We start from a table of 8 point defects in crystals that contain bromine. The columns give the maximum shift of a host atom and defect formation energy, which were obtained from r2SCAN+D3(BJ) calculations run in VASP 6.6.1.

<table>
<tr><th>crystal</th><th>crystal structure</th><th>defect</th><th>max. shift of a host atom (Å)</th><th>defect formation energy (eV)</th></tr>
<tr><td>ZrBrN</td><td>Pmmn</td><td>N vacancy, cell of 23 atoms</td><td>0.107</td><td>4.249</td></tr>
<tr><td>BiBrO</td><td>P4/nmm</td><td>Br vacancy, cell of 23 atoms</td><td>0.052</td><td>3.506</td></tr>
<tr><td>NaBiAsBr</td><td>R3m</td><td>Bi vacancy, cell of 27 atoms</td><td>0.094</td><td>3.040</td></tr>
<tr><td>H6C6Br3N</td><td>P2_1/m</td><td>H vacancy (site 3 of 5), cell of 31 atoms</td><td>0.085</td><td>2.698</td></tr>
<tr><td>PtPBr</td><td>P3m1</td><td>P vacancy, cell of 26 atoms</td><td>0.294</td><td>2.362</td></tr>
<tr><td>BeBr2</td><td>Ibam</td><td>Xe interstitial, cell of 31 atoms</td><td>1.727</td><td>2.224</td></tr>
<tr><td>IrRuBr6</td><td>P-31m</td><td>Br interstitial, cell of 25 atoms</td><td>1.998</td><td>1.687</td></tr>
<tr><td>BiSBr</td><td>Pnma</td><td>Br-on-S antisite, cell of 24 atoms</td><td>0.439</td><td>0.736</td></tr>
</table>

Comparing the columns, crystals with a larger maximum shift of a host atom mostly have a lower defect formation energy. An exception appears with the N vacancy in ZrBrN and the H vacancy in H6C6Br3N. Although the N vacancy in ZrBrN has the larger maximum shift of a host atom (0.107 Å against 0.085 Å), its defect formation energy of 4.249 eV is higher than the 2.698 eV of the H vacancy in H6C6Br3N.

The defect energies are for neutral defects, with atoms exchanged with the pure elements.